For 8 point defects in crystals that contain silicon, the distance to the site's neighbours, substitution energy and change in volume per atom were calculated with PET-OMat-S using UPET, and the results are collected in the table below.

```
crystal     crystal structure                                                               defect  mean distance to neighbours (Å)  substitution energy (eV)  change in volume (%)
Si3Ge                    P3m1  P-doped, −1.5% biaxial strain in the (0001) plane, cell of 36 atoms                           2.3424                     -0.09                  -0.5
SiGe2                    Imm2                                           Mn-doped, cell of 30 atoms                           2.4404                      1.70                   0.5
MgSiO3                    R-3                                           In-doped, cell of 40 atoms                           2.1194                      5.59                   4.7
CoNi3Si8                 Pmmm                                           Mn-doped, cell of 24 atoms                           2.3246                      0.49                   0.1
CdSiP2                  I-42d                                           Sb-doped, cell of 32 atoms                           2.5209                      1.76                   2.6
W4Si7Ge                  Amm2                                           As-doped, cell of 24 atoms                           2.6882                      1.11                   1.0
Si9Ge7                     Pm                                           Al-doped, cell of 32 atoms                           2.4513                      0.43                   0.9
TiNb2MoSi8               C222                                           Ga-doped, cell of 24 atoms                           2.8567                      0.43                   0.8
```

The substitution energy ranges from -0.09 eV for P-doped Si3Ge to 5.59 eV for In-doped MgSiO3. Sorting the table by substitution energy shows the change in volume per atom generally increasing as well, with some exceptions. The tendency does not hold for Mn-doped SiGe2 and Al-doped Si9Ge7. The substitution energy is 1.70 eV for Mn-doped SiGe2 and 0.43 eV for Al-doped Si9Ge7, while the change in volume per atom is 0.5 % and 0.9 % respectively, so the change in volume per atom of Mn-doped SiGe2 is smaller. Each defect is neutral, and its energy assumes that atoms are exchanged with the pure elements.